Fermi velocity and density of states near the Fermi level in a set of crystals of two elements

Below are the Fermi velocity and density of states near the Fermi level of 6 crystals of two elements. They were calculated with LDA. The program was Elk. The crystal structures had been relaxed beforehand with a different method, r2SCAN+rVV10. The mean atomic mass is fixed by the composition. It was not calculated.

| crystal | structure | mean Fermi velocity (×10⁵ m/s) | DOS within 0.2 eV of the Fermi level (states/eV per atom) | mean atomic mass (u) |
|---|---|---|---|---|
| NiO2 | fluorite | 2.666 | 0.758 | 30.2 |
| TiS2 | R-3m | 2.814 | 0.161 | 37.3 |
| MoS2 | R-3m | 3.303 | 0.481 | 53.4 |
| Se2C | CdI2 type | 6.118 | 0.575 | 56.7 |
| AuO2 | R-3m | 2.267 | 0.794 | 76.3 |
| AuO2 | Fmmm | 2.464 | 0.779 | 76.3 |

- The table shows a tendency. The density of states near the Fermi level mostly falls as the Fermi velocity grows.
- Se2C and TiS2 form an exception. Se2C has the higher Fermi velocity of the two, with 6.118 ×10⁵ m/s against 2.814 ×10⁵ m/s. Its density of states near the Fermi level, however, is higher, with 0.575 states/eV per atom against 0.161 states/eV per atom.
- 3 crystals in the table contain oxygen. Their mean Fermi velocity is 2.466 ×10⁵ m/s. The mean for the other crystals is 4.078 ×10⁵ m/s.